**Chromium-doped crystals: density of states near the Fermi level and substitution energy**

For 11 chromium-doped crystals, the density of states near the Fermi level and substitution energy were calculated in Quantum ESPRESSO 7.5 at the PBEsol level and are listed in the table.

```json
[
  {"crystal": "VO2", "crystal structure": "P4_2/mnm", "defect": "Cr-doped, cell of 24 atoms", "DOS within 0.4 eV of the Fermi level (states/eV per atom)": 0.50, "substitution energy (eV)": 1.274},
  {"crystal": "Ni3S4", "crystal structure": "Fd-3m", "defect": "Cr-doped, cell of 28 atoms", "DOS within 0.4 eV of the Fermi level (states/eV per atom)": 0.61, "substitution energy (eV)": 0.031},
  {"crystal": "VB2", "crystal structure": "P6/mmm", "defect": "Cr-doped, cell of 24 atoms", "DOS within 0.4 eV of the Fermi level (states/eV per atom)": 0.40, "substitution energy (eV)": 1.246},
  {"crystal": "Nb3Sn", "crystal structure": "Pm-3n", "defect": "Cr-doped, cell of 32 atoms", "DOS within 0.4 eV of the Fermi level (states/eV per atom)": 1.12, "substitution energy (eV)": 0.752},
  {"crystal": "TiVO4", "crystal structure": "Cmmm", "defect": "Cr-doped, cell of 24 atoms", "DOS within 0.4 eV of the Fermi level (states/eV per atom)": 0.36, "substitution energy (eV)": 1.200},
  {"crystal": "MnGaNi", "crystal structure": "P6_3/mmc", "defect": "Cr-doped, cell of 36 atoms", "DOS within 0.4 eV of the Fermi level (states/eV per atom)": 0.68, "substitution energy (eV)": 0.534},
  {"crystal": "W3Mo4", "crystal structure": "R3m", "defect": "Cr-doped, cell of 28 atoms", "DOS within 0.4 eV of the Fermi level (states/eV per atom)": 0.58, "substitution energy (eV)": 0.330},
  {"crystal": "MnAuSb", "crystal structure": "half-Heusler", "defect": "Cr-doped, cell of 24 atoms", "DOS within 0.4 eV of the Fermi level (states/eV per atom)": 0.49, "substitution energy (eV)": 0.294},
  {"crystal": "MnS", "crystal structure": "rock salt", "defect": "Cr-doped, cell of 32 atoms", "DOS within 0.4 eV of the Fermi level (states/eV per atom)": 0.58, "substitution energy (eV)": -0.059},
  {"crystal": "VFeN2", "crystal structure": "P-4m2", "defect": "Cr-doped, cell of 32 atoms", "DOS within 0.4 eV of the Fermi level (states/eV per atom)": 0.81, "substitution energy (eV)": 0.848},
  {"crystal": "WMo2", "crystal structure": "CdI2 type", "defect": "Cr-doped, cell of 27 atoms", "DOS within 0.4 eV of the Fermi level (states/eV per atom)": 0.63, "substitution energy (eV)": 0.338}
]
```

- The substitution energy is highest for Cr-doped VO2 and lowest for Cr-doped MnS, with values of 1.274 eV and -0.059 eV.
- We see no clear link between the substitution energy and the density of states near the Fermi level among these crystals.
- Crystals that contain vanadium (4 of them) average 1.142 eV in substitution energy, compared with 0.317 eV for the remaining entries.

The defects are neutral, and their energies are for atoms exchanged with the pure elements.